The table below lists mean nearest-neighbour distance, density of states near the Fermi level, work function and surface energy for 9 films with (110) faces, all calculated with rev-vdW-DF2 in CP2K.

```
crystal       crystal structure    film  mean nearest-neighbour distance (Å)  DOS within 0.2 eV of the Fermi level (states/eV per atom)  work function (eV)  surface energy (J/m²)
HfTiN2(110)              P4/mmm   8.8 Å                                2.110                                                       0.52                 2.5                  1.768
Hf2CN(110)               P4/mmm   4.5 Å                                2.217                                                       0.30                 2.8                  2.125
WSiGe(110)                 I4mm   9.2 Å                                2.557                                                       0.62                 4.7                  2.157
Ti2AlCu(110)               Pmmm   9.2 Å                                2.648                                                       1.13                 4.4                  1.935
W(110)                      bcc  11.2 Å                                2.695                                                       0.68                 5.0                  3.668
InP(110)              rock salt   9.8 Å                                2.703                                                       0.56                 4.8                  0.804
TiNbGa2(110)               Pmmm   9.1 Å                                2.739                                                       0.85                 4.9                  1.731
HfPdBi(110)                I4mm   7.2 Å                                2.805                                                       0.88                 4.1                  1.207
CaHg(110)             CsCl type  15.8 Å                                3.242                                                       0.66                 3.3                  0.703
```

- For HfTiN2(110) the mean nearest-neighbour distance is 2.110 Å, the smallest in the set, whereas CaHg(110) reaches 3.242 Å, the largest.
- Mostly, the crystals with a larger mean nearest-neighbour distance show a lower surface energy.
- Compare W(110) with HfTiN2(110): W(110) has the larger mean nearest-neighbour distance, 2.695 Å against 2.110 Å, while its surface energy of 3.668 J/m² is higher than the 1.768 J/m² of HfTiN2(110).